## Crystals of space group P-4m2: Debye temperature, bulk modulus and mean nearest-neighbour distance

We report the Debye temperature, bulk modulus and mean nearest-neighbour distance of 12 crystals of space group P-4m2. The values were obtained from PET-OMAD-S calculations in UPET 0.3.1. Calculations of this kind do not show whether all of these crystals can be made. Some of them exist only on paper.

```
crystal      elastic Debye temperature (K)  bulk modulus (GPa)  mean nearest-neighbour distance (Å)
Cd2TeSe                              164.2                  45                                 2.69
Mg2Ag2BiSb                           169.5                  59                                 2.83
MgHgS2                               207.8                  57                                 2.47
LiIn3As2Se2                          210.7                  40                                 2.59
ZnCdSe2                              223.0                  56                                 2.50
ZnHgS2                               231.6                  67                                 2.38
GaIn3As2N2                           270.8                  85                                 2.27
Zn4Se3S                              288.0                  65                                 2.40
LuYNi2Sb2                            309.2                 101                                 2.70
Be2TeSe                              365.3                  67                                 2.30
Be2TeS                               436.0                  72                                 2.22
TiAlN2                               682.2                 195                                 1.93
```

The Debye temperature is highest for TiAlN2 and lowest for Cd2TeSe. In most cases, the crystals with the higher Debye temperature also have the higher bulk modulus. A departure from this pattern appears for Be2TeSe and GaIn3As2N2. The Debye temperature is higher for Be2TeSe (365.3 K) than for GaIn3As2N2 (270.8 K), yet the bulk modulus is lower for Be2TeSe (67 GPa) than for GaIn3As2N2 (85 GPa).